# Ionisation energy, band gap and electron affinity for a set of films with (001) faces

The table lists the ionisation energy, band gap and electron affinity of 10 films with (001) faces, calculated with WC in SIESTA. Structural relaxation was carried out earlier with a separate method, PBEsol.

| crystal | crystal structure | film | ionisation energy (eV) | band gap (eV) | electron affinity (eV) |
|---|---|---|---|---|---|
| SrWO4(001) | I4_1/a | 5.9 Å | 6.7 | 4.484 | 2.3 |
| TiO2(001) | Pnma | 9.0 Å | 6.4 | 2.619 | 3.8 |
| SiGeN2O(001) | P2_1 | 19.2 Å | 6.4 | 2.823 | 3.6 |
| LiNbO3(001) | C2/c | 14.7 Å | 5.9 | 2.806 | 3.1 |
| ZrTiO4(001) | P2/c | 5.1 Å | 5.6 | 2.591 | 3.1 |
| TiCu4S4(001) | I-42m | 5.2 Å | 5.1 | 0.733 | 4.3 |
| CaTe(001) | rock salt | 12.6 Å | 4.6 | 1.824 | 2.8 |
| PbS(001) | rock salt | 17.7 Å | 4.4 | 0.962 | 3.4 |
| Sr2TiO4(001) | I4/mmm | 12.5 Å | 3.6 | 1.974 | 1.6 |
| BaLa2HfO6(001) | P2_1/c | 4.4 Å | 2.9 | 2.078 | 0.8 |

Across the table, the band gap spans from 0.733 eV for TiCu4S4(001) up to 4.484 eV for SrWO4(001). In most cases, the crystals with the higher ionisation energy also have the larger band gap. A departure from this pattern appears for TiCu4S4(001) and BaLa2HfO6(001). The ionisation energy is higher for TiCu4S4(001) (5.1 eV) than for BaLa2HfO6(001) (2.9 eV), yet the band gap is smaller for TiCu4S4(001) (0.733 eV) than for BaLa2HfO6(001) (2.078 eV). The mean band gap is 2.768 eV among the 7 crystals that contain oxygen and 1.173 eV among the others.